Values of maximum shift of a host atom and defect formation energy for 10 point defects in crystals that contain carbon follow. They were calculated with r2SCAN in the unnamed code.

```
crystal     crystal structure                                                              defect  max. shift of a host atom (Å)  defect formation energy (eV)
Nb2CN                    Imm2                                   N-on-C antisite, cell of 32 atoms                           0.01                          −2.1
Hf8C5                    R-3m                                    H interstitial, cell of 27 atoms                           0.02                          −0.8
YRh3C                   Pm-3m                                         C vacancy, cell of 39 atoms                           0.06                          −0.2
TiC                      R-3m  C vacancy, +3% biaxial strain in the (111) plane, cell of 31 atoms                           0.10                           1.0
HfTa2Nb2C5                R3m                 C vacancy (next to 3 Nb and 3 Ta), cell of 29 atoms                           0.13                           0.1
Si4SnC5                   R3m                           C vacancy (site 4 of 5), cell of 29 atoms                           0.17                           0.4
TaSi5C6                  P3m1                                 Si-on-Ta antisite, cell of 48 atoms                           0.22                          −0.4
Si4GeC3                 P-43m                                         C vacancy, cell of 63 atoms                           0.34                          −0.1
HfSi7C8                    Pm                           C vacancy (site 7 of 8), cell of 31 atoms                           0.35                           2.2
C                     diamond                                    F interstitial, cell of 55 atoms                           0.50                          12.8
```

A larger maximum shift of a host atom tends to go with a higher defect formation energy, with some exceptions. The Si-on-Ta antisite in TaSi5C6 is an exception: its maximum shift of a host atom is larger than that of the C vacancy in TiC (0.22 Å against 0.10 Å), yet its defect formation energy is lower (−0.4 eV against 1.0 eV). Likewise, the C vacancy in Si4GeC3 has a larger maximum shift of a host atom than the C vacancy in Si4SnC5 (0.34 Å against 0.17 Å), and its defect formation energy (−0.1 eV) is nonetheless lower than that of the C vacancy in Si4SnC5 (0.4 eV). Of all entries, the F interstitial in C has the highest defect formation energy and the N-on-C antisite in Nb2CN the lowest defect formation energy, at 12.8 eV and −2.1 eV. The energies given are for neutral defects, taking the pure elements as the source and sink of atoms.